## Density and mean nearest-neighbour distance of crystals that contain nitrogen

Calculations with MS2 in VASP 6.6.1 provide the density and mean nearest-neighbour distance of 11 crystals that contain nitrogen, which are given in the table below. The mean atomic mass is not a result of the calculations. It follows directly from the chemical formula.

| crystal | density (g/cm³) | mean atomic mass (u) | mean nearest-neighbour distance (Å) |
|---|---|---|---|
| Hf4CN3 (Pm-3m) | 13.77 | 96 | 2.262 |
| Hf2CN (P4/mmm) | 13.47 | 96 | 2.272 |
| ZrHf3N4 (Pm-3m) | 12.32 | 85 | 2.257 |
| In3PN2 (Cm) | 6.00 | 67 | 2.237 |
| WMo3N4 (P-6m2) | 10.96 | 66 | 2.148 |
| GaIn3N4 (Pc) | 6.77 | 59 | 2.045 |
| ScIn3N4 (Pc) | 6.01 | 56 | 2.137 |
| ScInN2 (R3m) | 5.16 | 47 | 2.122 |
| Al2In2PN3 (Pmm2) | 4.98 | 45 | 2.044 |
| Si3Sn3N8 (Pm) | 5.00 | 39 | 1.814 |
| Sc8AlInN10 (P-1) | 4.72 | 32 | 2.199 |

Hf2CN shows the largest mean nearest-neighbour distance in the table (2.272 Å), while the smallest belongs to Si3Sn3N8 (1.814 Å). On the whole, the crystals with the larger mean nearest-neighbour distance are also those with the higher mean atomic mass. Compare Sc8AlInN10 with GaIn3N4. The mean nearest-neighbour distance is larger for Sc8AlInN10 (2.199 Å, against 2.045 Å), while the mean atomic mass of Sc8AlInN10 is lower (32 u, against 59 u).